**Calculated maximum gap near the Fermi level and change in volume per atom of point defects in crystals that contain hafnium**

For 13 point defects in crystals that contain hafnium, the table gives the maximum gap near the Fermi level and change in volume per atom. These are calculated values, obtained with PBEsol in VASP 6.6.1.

| crystal | crystal structure | defect | max. gap near the Fermi level (eV) | change in volume (%) |
|---|---|---|---|---|
| HfO2 | P4_2/nmc | Ti-doped, +0.5% biaxial strain in the (001) plane, cell of 24 atoms | 3.5 | -1.94 |
| HfSiC2 | R3m | Ta-doped, cell of 28 atoms | 1.1 | -0.88 |
| Ba2HfTiO6 | Fm-3m | Rb-doped, cell of 40 atoms | 2.4 | 0.00 |
| HfZnAl4N6 | Cm | 5.56% O | 3.0 | 0.16 |
| Hf2CoAuSn2 | R3m | Ni-doped, cell of 24 atoms | 0.7 | 0.21 |
| Ba2SrHf3O9 | Cmmm | 5.56% F | 3.6 | 0.31 |
| Ba3Hf2SnO9 | P4/mmm | Y-doped, cell of 30 atoms | 2.0 | 0.69 |
| HfTiO4 | Cm | 16.7% Nb | 3.1 | 1.18 |
| HfZnCu2Se4 | I-4 | In-doped, cell of 32 atoms | 0.6 | 1.74 |
| ZrHfO4 | P-4m2 | In-doped, cell of 24 atoms | 3.9 | 1.76 |
| HfTi3O8 | Cmmm | 12.5% N | 1.5 | 2.12 |
| ZrHf2TiO8 | I-4 | La-doped, cell of 48 atoms | 3.4 | 2.45 |
| HfSiGe2O8 | Cmmm | 12.5% N | 2.0 | 3.25 |

Sorting the crystals by change in volume per atom does not put them in any recognizable order of maximum gap near the Fermi level. The change in volume per atom spans from -1.94 % for Ti-doped HfO2 to 3.25 % for HfSiGe2O8 with 12.5% N.